## Mean nearest-neighbour distance, Poisson's ratio and elastic constant C12 of crystals that contain tantalum

For each of 12 crystals that contain tantalum the table gives mean nearest-neighbour distance, Poisson's ratio and elastic constant C12 from PBE+D3(BJ) calculations run in VASP.

| crystal | structure | mean nearest-neighbour distance (Å) | Poisson's ratio | C12 (GPa) |
|---|---|---|---|---|
| TaS2 | R3m | 2.46 | 0.246 | 67 |
| TaWS4 | P-6m2 | 2.44 | 0.242 | 61 |
| TaSeS | P6_3mc | 2.51 | 0.281 | 59 |
| TaSe2 | P6_3/mmc | 2.60 | 0.282 | 54 |
| TaWSe3S | P3m1 | 2.52 | 0.241 | 51 |
| HfTaSe4 | P-6m2 | 2.64 | 0.219 | 49 |
| TiTaSe4 | P-6m2 | 2.58 | 0.225 | 48 |
| TaNbW2Se8 | P-6m2 | 2.56 | 0.233 | 46 |
| TaS2 | CdI2 type | 2.47 | 0.193 | 31 |
| TaSe2 | CdI2 type | 2.60 | 0.201 | 25 |
| HfTaSe3S | P3m1 | 2.59 | 0.203 | 24 |
| TaF5 | I4/m | 1.91 | 0.202 | 8 |

A higher elastic constant C12 generally goes with a higher Poisson's ratio here, though not in every case. The tendency fails for TaS2 (R3m) compared with TaSe2 (P6_3/mmc). Its elastic constant C12 is higher (67 GPa against 54 GPa), but its Poisson's ratio is lower (0.246 against 0.282). Of all entries, TaSe2 (P6_3/mmc) reaches the highest Poisson's ratio, 0.282, while TaS2 (CdI2 type) has the lowest Poisson's ratio, 0.193.